This table summarises the effective hole mass, minimum direct gap and effective electron mass of 9 crystals of three elements. The values are not measured but were calculated with PBEsol+D3(BJ) in GPAW 26.7.0. These calculations start from structures that had already been relaxed with PBE. It should be kept in mind that the mean atomic mass is determined by the formula, not by the calculations.

<table>
<tr><th>crystal</th><th>structure</th><th>mean atomic mass (u)</th><th>hole mass (mₑ)</th><th>minimum direct gap (eV)</th><th>electron mass (mₑ)</th></tr>
<tr><td>Na4BrCl3</td><td>I4/mmm</td><td>34.8</td><td>1.8</td><td>4.521</td><td>0.4</td></tr>
<tr><td>Na2ZnS2</td><td>Ibam</td><td>35.1</td><td>0.7</td><td>2.250</td><td>0.2</td></tr>
<tr><td>AlGa5N6</td><td>Cm</td><td>38.3</td><td>0.4</td><td>2.090</td><td>0.2</td></tr>
<tr><td>Na4SnS4</td><td>P-42_1c</td><td>37.7</td><td>1.0</td><td>1.968</td><td>0.3</td></tr>
<tr><td>SrMg2As2</td><td>P-3m1</td><td>57.2</td><td>0.2</td><td>1.391</td><td>0.4</td></tr>
<tr><td>MgSiAs2</td><td>Pna2_1</td><td>50.6</td><td>0.2</td><td>1.370</td><td>0.4</td></tr>
<tr><td>Ga5InP6</td><td>Cm</td><td>54.1</td><td>0.2</td><td>1.018</td><td>0.1</td></tr>
<tr><td>GaAl3As4</td><td>Pm</td><td>56.3</td><td>0.2</td><td>1.001</td><td>0.1</td></tr>
<tr><td>GaInP2</td><td>P-4m2</td><td>61.6</td><td>0.1</td><td>0.717</td><td>0.1</td></tr>
</table>

In general, the mean atomic mass decreases as the effective hole mass increases, although the correspondence is not strict. Na4SnS4 departs from this tendency. Its effective hole mass is larger than that of Na2ZnS2 (1.0 mₑ against 0.7 mₑ), yet its mean atomic mass is higher (37.7 u against 35.1 u). Na4BrCl3 stands at the upper end of the range, with an effective hole mass of 1.8 mₑ, and GaInP2 at the lower end, with 0.1 mₑ.